Calculations with SevenNet-l3i5 in SevenNet 0.13.0 supply the maximum zone-centre phonon frequency without LO shift and density of 17 crystals that contain antimony, which the following table sets side by side. The mean atomic mass is simple arithmetic on the formula, not an output of the calculations.

```
crystal     structure  mean atomic mass (u)  max. phonon at Γ, no LO shift (cm⁻¹)  density (g/cm³)
B7SbN6          I-4m2                  20.1                               1115.66              4.6
KNaNbSbO6        Pmmm                  37.3                                829.59              4.8
Sb3N5            Cmcm                  54.4                                823.51              6.4
LaAl2SbO6       I-42m                  41.1                                714.94              6.2
Zn3AuSbO6        R-3c                  55.5                                688.92              7.0
Na2Sb2S3O3         R3                  43.4                                636.08              3.7
K3SbO3          I-43m                  41.0                                615.12              3.0
Fe2RuSbO6          R3                  43.1                                568.13              6.2
AlGa3Sb3N        P3m1                  76.9                                530.42              5.1
AlGa2Sb2As       P3m1                  80.8                                316.48              4.8
Cu3SbS4         I-42m                  55.1                                305.64              4.6
Al2GaSb3        I-4m2                  81.5                                285.17              4.5
NiSb        NiAs type                  90.2                                234.20              8.6
Ga3In2Sb5          C2                 104.8                                181.34              5.4
Na3Sb        P6_3/mmc                  47.7                                181.31              2.6
Ag3Pt3SnSb       Pmm2                 143.7                                168.35             12.9
Zr6BiSb         P-6m2                 109.8                                157.58              8.0
```

No crystal here has a maximum zone-centre phonon frequency without LO shift above that of B7SbN6, 1115.66 cm⁻¹, and none falls below that of Zr6BiSb, 157.58 cm⁻¹. Sort the crystals by maximum zone-centre phonon frequency without LO shift, and their mean atomic masses mostly run the other way. The trend does not hold for AlGa2Sb2As and Na3Sb. The maximum zone-centre phonon frequency without LO shift of AlGa2Sb2As (316.48 cm⁻¹) exceeds that of Na3Sb (181.31 cm⁻¹), while the mean atomic mass of AlGa2Sb2As (80.8 u) is higher than the 47.7 u of Na3Sb. Another exception involves Sb3N5 and K3SbO3. The maximum zone-centre phonon frequency without LO shift of Sb3N5 is higher, at 823.51 cm⁻¹ compared with 615.12 cm⁻¹, but its mean atomic mass is higher: 54.4 u versus 41.0 u.